The table below lists the surface energy and mean nearest-neighbour distance of 10 films with (100) faces, all calculated with EAM in LAMMPS 22 Jul 2025.

| crystal | crystal structure | film | surface energy (J/m²) | mean nearest-neighbour distance (Å) |
|---|---|---|---|---|
| Co4NiPt2(100) | C2/m | 4.2 Å | 2.49 | 2.475 |
| Fe2Co5(100) | C2/m | 4.1 Å | 1.99 | 2.476 |
| CoNiCu(100) | Imm2 | 6.1 Å | 2.01 | 2.477 |
| CoNiPd(100) | I4mm | 3.9 Å | 1.99 | 2.482 |
| Al5Ni2(100) | C2/m | 8.9 Å | 1.42 | 2.499 |
| Ni5Pd(100) | C2/m | 12.4 Å | 1.72 | 2.507 |
| Ni3Pd2(100) | C2/m | 11.2 Å | 1.83 | 2.513 |
| Ta2Ni3(100) | P4/nmm | 4.7 Å | 2.19 | 2.521 |
| AgAu3(100) | I4/mmm | 4.1 Å | 1.02 | 2.738 |
| AlAg3(100) | I4/mmm | 4.0 Å | 1.03 | 2.791 |

A higher surface energy generally goes with a smaller mean nearest-neighbour distance here, although individual crystals may not follow it. Ta2Ni3(100) and Al5Ni2(100) do not fit the pattern. The surface energy of Ta2Ni3(100), 2.19 J/m², is higher than that of Al5Ni2(100), 1.42 J/m², but its mean nearest-neighbour distance is larger: 2.521 Å versus 2.499 Å.